Density, lattice parameter a and density of states near the Fermi level across crystals of space group R-3m

The values below are calculated with rVV10 in Quantum ESPRESSO and cover the density, lattice parameter a and density of states near the Fermi level of 8 crystals of space group R-3m. The calculations do not produce the mean atomic mass, which follows from the chemical formula.

| crystal | density (g/cm³) | a (Å) | mean atomic mass (u) | DOS within 0.2 eV of the Fermi level (states/eV per atom) |
|---|---|---|---|---|
| AlCu | 5.43 | 2.7819 | 45 | 0.3 |
| ZrAg | 8.02 | 3.0499 | 100 | 1.1 |
| Hf2HC | 12.30 | 3.3220 | 92 | 0.5 |
| Zr2HC | 6.24 | 3.3649 | 49 | 0.5 |
| Nb4Te3 | 8.03 | 3.4710 | 108 | 1.2 |
| CaSi2 | 2.40 | 3.8923 | 32 | 0.2 |
| Al4Ni3Cu | 5.78 | 4.1324 | 43 | 0.3 |
| Y4Te3 | 5.62 | 4.1988 | 105 | 0.7 |

- A higher density of states near the Fermi level largely goes together with a higher mean atomic mass, though not for every pair of crystals.
- Compared with Y4Te3, ZrAg has a higher density of states near the Fermi level (1.1 states/eV per atom against 0.7 states/eV per atom) but a lower mean atomic mass (100 u against 105 u), contrary to the trend.
- Of all crystals listed, Nb4Te3 shows the highest density of states near the Fermi level, at 1.2 states/eV per atom, while CaSi2 shows the lowest, at 0.2 states/eV per atom.